# Calculated values of band gap on the k-point mesh and formation energy across crystals that contain nickel

We compute the band gap on the k-point mesh and formation energy of 13 crystals that contain nickel with PBE+U, using VASP 6.6.1, and collect the results in the table below. Gaps under 0.1 eV are given as zero.

| crystal | gap on the k-point mesh (eV) | formation energy (eV/atom) |
|---|---|---|
| Na2CoNiF6 (C2) | 3.03 | -2.566 |
| KNi4O5F (Cmmm) | 0.00 | -1.029 |
| Cr2CdNiO6 (P1) | 0.74 | -1.712 |
| BaLa2Ni2O7 (I4/mmm) | 0.00 | -2.582 |
| AlFeNiO4 (Imma) | 2.04 | -2.159 |
| GdGa10Ni2 (Cmcm) | 0.00 | -0.240 |
| Sr3Ta2NiO9 (P-3m1) | 3.45 | -3.190 |
| LiNiRhO4 (Imma) | 0.00 | -1.450 |
| KZr2NiF11 (P-1) | 5.82 | -3.637 |
| Gd5NiBi3 (P6_3/mcm) | 0.00 | -0.689 |
| CsKNi2F6 (P4/mmm) | 5.30 | -2.616 |
| AlNiAg2F7 (Imma) | 1.90 | -2.508 |
| MnNiW2O8 (C2/m) | 2.95 | -1.976 |

- BaLa2Ni2O7 and CsKNi2F6 have nearly the same formation energy (-2.582 eV/atom and -2.616 eV/atom) but clearly different band gap on the k-point mesh (0.00 eV and 5.30 eV).
- A higher formation energy mostly goes with a smaller band gap on the k-point mesh in this set.
- MnNiW2O8 and BaLa2Ni2O7 illustrate a departure: the formation energy is -1.976 eV/atom for MnNiW2O8 and -2.582 eV/atom for BaLa2Ni2O7, but the band gap on the k-point mesh of MnNiW2O8 (2.95 eV) is larger than that of BaLa2Ni2O7 (0.00 eV).
- Averaged over the 3 crystals that contain potassium, the band gap on the k-point mesh is 3.71 eV. The other crystals give a mean of 1.41 eV.